### Density of states near the Fermi level and work function of films that contain germanium

Below are the density of states near the Fermi level and work function for 10 films that contain germanium. All values were calculated with LDA using VASP 6.6.1. Before these calculations, the structures had been relaxed with another method, PBE.

```
crystal          crystal structure                    film  DOS within 0.2 eV of the Fermi level (states/eV per atom)  work function (eV)
LiInAgGe(110)                    –  9 Å, In at the surface                                                       0.28                3.92
SiGe2Pb(11-20)                 R3m                  12.7 Å                                                       0.31                4.75
CaBe2Ge2(100)               P4/nmm                  10.1 Å                                                       0.35                4.33
Pd6SiGe2(10-10)              P-62m                   5.8 Å                                                       0.37                4.95
Ni2SiGe(010)                Pmn2_1                  16.0 Å                                                       0.46                4.91
PdGe(001)                     Pnma                   9.5 Å                                                       0.52                4.85
TiSiGe(010)                   Imm2                   7.0 Å                                                       0.62                4.53
Ta2NbGe6(001)                 C222                   6.8 Å                                                       0.96                4.64
FeGe(001)                    P2_13                   9.3 Å                                                       1.05                4.70
WSiGe(010)                    Pmmn                   4.0 Å                                                       1.16                4.74
```

No clear connection between work function and density of states near the Fermi level appears among the crystals listed.